## Distance to the site's neighbours, change in volume per atom and maximum gap near the Fermi level for a set of germanium-doped crystals

For 14 germanium-doped crystals, the distance to the site's neighbours, change in volume per atom and maximum gap near the Fermi level were calculated with r2SCAN, using the unnamed plane-wave code, and the results are collected in the following table.

```
crystal	crystal structure	defect	mean distance to neighbours (Å)	change in volume (%)	max. gap near the Fermi level (eV)
Li2PNO2	Cmc2_1	Ge-doped, cell of 36 atoms	1.787	3.145	5.271
Hf2SiSnO8	I-4m2	Ge-doped, cell of 48 atoms	1.753	0.773	4.058
Ba3SiO5	I4/mcm	Ge-doped, cell of 72 atoms	1.756	0.490	3.991
AlGaIn2O6	P-6m2	Ge-doped, cell of 40 atoms	1.961	-0.874	2.246
CdCN2	R-3m	Ge-doped, cell of 64 atoms	1.673	1.539	2.016
ZnGaNO	Pca2_1	Ge-doped, cell of 32 atoms	1.860	0.862	1.648
GaAlP2	Pmc2_1	Ge-doped, cell of 32 atoms	2.421	0.868	1.425
Si3C5	P-43m	Ge-doped, cell of 64 atoms	1.916	2.608	1.107
BaBiO3	R-3	Ge-doped, cell of 30 atoms	1.943	-4.891	0.907
Al3Ga2As5	R3m	Ge-doped, cell of 30 atoms	2.514	0.988	0.864
Ag3AsS4	Pmn2_1	Ge-doped, cell of 32 atoms	2.225	-0.366	0.856
AlGa4InAs6	Cm	Ge-doped, cell of 36 atoms	2.458	0.151	0.832
Al4SbAs2P	P-42m	Ge-doped, cell of 32 atoms	2.472	0.915	0.820
Sr2ZnBiP	P2_1/m	Ge-doped, cell of 30 atoms	2.461	-1.460	0.465
```

- Within this set, the largest distance to the site's neighbours belongs to Ge-doped Al3Ga2As5 (2.514 Å), while the smallest distance to the site's neighbours is found for Ge-doped CdCN2 (1.673 Å).
- As a rule, though with some exceptions, the crystals with a larger distance to the site's neighbours are those with a smaller maximum gap near the Fermi level.
- Ge-doped Li2PNO2 departs from this trend. Its distance to the site's neighbours is larger than that of Ge-doped CdCN2 (1.787 Å against 1.673 Å), yet its maximum gap near the Fermi level is larger (5.271 eV against 2.016 eV).
- A mean distance to the site's neighbours of 2.417 Å is found for the 4 crystals that contain arsenic, as against 1.953 Å for the rest of the table.